### Effective electron mass, volume per atom and minimum direct gap of crystals that contain oxygen

The effective electron mass, volume per atom and minimum direct gap given below were computed for 14 crystals that contain oxygen at the AM05 level, with VASP used for all runs.

| crystal | structure | electron mass (mₑ) | volume per atom (Å³) | minimum direct gap (eV) |
|---|---|---|---|---|
| CO2 | P6_222 | 1.19 | 8.11 | 6.290 |
| Si2GeSnO8 | Pmmm | 0.30 | 9.37 | 2.268 |
| LuYAl2O6 | I-42m | 0.71 | 9.83 | 3.781 |
| ZrAl2PbO6 | P4/mmm | 0.69 | 10.10 | 2.645 |
| LaYAl2O6 | Imm2 | 0.80 | 10.49 | 4.148 |
| ZnO | wurtzite | 0.15 | 11.92 | 0.796 |
| LaTaO4 | P-4m2 | 0.82 | 12.34 | 2.566 |
| Sr2ZnWO6 | Fm-3m | 1.58 | 12.57 | 3.020 |
| ScTaGe2O6 | Fm-3m | 0.28 | 12.73 | 1.671 |
| Ge2CO6 | C222 | 0.49 | 13.45 | 3.146 |
| SrHfO3 | cubic perovskite | 0.47 | 13.78 | 3.986 |
| SiO2 | P6_222 | 0.53 | 13.91 | 5.898 |
| CaSnBi2O6 | R-3 | 0.58 | 15.07 | 2.812 |
| CsLiCrO4 | F-43m | 3.61 | 19.74 | 2.840 |

Of all entries, CsLiCrO4 has the largest volume per atom, at 19.74 Å³, while CO2 has the smallest volume per atom, at 8.11 Å³. No consistent tendency linking effective electron mass to volume per atom can be made out from these data. A mean volume per atom of 10.14 Å³ is obtained for the 3 crystals that contain aluminium, compared with 13.00 Å³ for the others.